Calculated values of the minimum direct gap, formation energy and effective electron mass are reported for 6 crystals of space group R3. All calculations were performed with VASP at the r2SCAN level.

\begin{tabular}{lrrr}
\hline
crystal & minimum direct gap (eV) & formation energy (eV/atom) & electron mass (mₑ) \\
\hline
Lu3GaO6 & 4.447 & -3.3633 & 0.38 \\
Al3InO6 & 4.558 & -2.9360 & 0.39 \\
Li2ZrTeO6 & 4.077 & -2.3745 & 0.77 \\
AlCoBi2O6 & 1.625 & -1.7714 & 0.92 \\
Li7BiO6 & 2.793 & -1.8671 & 0.81 \\
ZnSn2PbO6 & 2.381 & -1.6125 & 0.42 \\
\hline
\end{tabular}

- With 0.92 mₑ, the effective electron mass of AlCoBi2O6 is the largest in the set. The smallest effective electron mass, 0.38 mₑ, is calculated for Lu3GaO6.
- As a general tendency, crystals whose minimum direct gap is larger have a smaller effective electron mass.
- An exception is provided by Al3InO6 and Lu3GaO6: Al3InO6 has the larger minimum direct gap (4.558 eV against 4.447 eV), yet its effective electron mass is larger (0.39 mₑ against 0.38 mₑ).

Whether all of these crystals can be synthesised is not established by calculations of this kind, and some are known only in theory.